Summary of elastic constant C13, elastic constant C44, elastic constant C11 and volume per atom across crystals that contain nickel

You'll find 11 crystals that contain nickel listed below together with their elastic constant C13, elastic constant C44, elastic constant C11 and volume per atom, each calculated with SevenNet-0 using SevenNet.

| crystal | structure | C13 (GPa) | C44 (GPa) | C11 (GPa) | volume per atom (Å³) |
|---|---|---|---|---|---|
| Ti2Co5NiW2 | P4/mmm | 184 | 73.27 | 159.22 | 12.7 |
| CoNi2Sn6 | I4/mmm | 64 | 15.84 | 109.24 | 20.6 |
| FeNi6Pt | P4/mmm | 192 | 91.60 | 254.67 | 11.5 |
| Mn3Fe3Ni2 | P4mm | 241 | 163.76 | 305.63 | 10.8 |
| InNi2AgBi | P3m1 | 67 | 17.56 | 118.87 | 18.8 |
| FeNi3Pd3Pt | P-4m2 | 163 | 68.47 | 210.66 | 13.4 |
| Ti2Ta2NbNi5 | P4/mmm | 184 | 52.70 | 147.65 | 14.0 |
| MnFeCo3Ni3 | P-4m2 | 106 | 69.58 | 178.53 | 11.0 |
| ZrHfNi6B | P4mm | 175 | 49.40 | 252.23 | 12.5 |
| NiPdSi | P3m1 | 125 | 29.58 | 216.15 | 13.4 |
| MnNiO3 | R-3 | 101 | 62.98 | 234.06 | 9.9 |

The volume per atom is largest for CoNi2Sn6, at 20.6 Å³, and smallest for MnNiO3, at 9.9 Å³. There is a general tendency for the elastic constant C11 to be lower where the volume per atom is larger. There are exceptions, such as FeNi6Pt compared with MnNiO3. The volume per atom is larger for FeNi6Pt, at 11.5 Å³ rather than 9.9 Å³, and yet the elastic constant C11 is higher, at 254.67 GPa rather than 234.06 GPa.